# Minimum direct gaps of crystals of space group P4/mmm

Below are 11 crystals of space group P4/mmm. We calculated their minimum direct gaps with r2SCAN+rVV10, using VASP. The crystal structures were relaxed beforehand with another method, LDA. The mean atomic mass is not a calculated result. It follows from the formula.

| crystal | mean atomic mass (u) | minimum direct gap (eV) |
|---|---|---|
| NbInPb2O6 | 71.81 | 2.0 |
| RbNaPb2Cl6 | 73.56 | 2.0 |
| Pb2SeS | 131.36 | 0.3 |
| TaInPb2O6 | 80.62 | 2.7 |
| Ba2ZrTiO6 | 50.97 | 2.4 |
| BaSrZr2O6 | 50.34 | 4.1 |
| CsPbBr2Cl | 107.07 | 1.7 |
| RbNaPb2I6 | 128.43 | 1.4 |
| La2ScAlO6 | 44.58 | 3.4 |
| K2TaNbO6 | 44.80 | 2.4 |
| La2YScO6 | 50.77 | 2.2 |

Compare the mean atomic mass and minimum direct gap columns. Mostly, where the mean atomic mass is higher, the minimum direct gap is smaller. Take TaInPb2O6 and La2YScO6. The mean atomic mass of TaInPb2O6 is higher (80.62 u vs. 50.77 u), but its minimum direct gap is larger (2.7 eV vs. 2.2 eV). This goes against the trend. Compare BaSrZr2O6 and La2YScO6. The mean atomic mass is nearly equal (50.34 u and 50.77 u). The minimum direct gap, however, is 4.1 eV and 2.2 eV.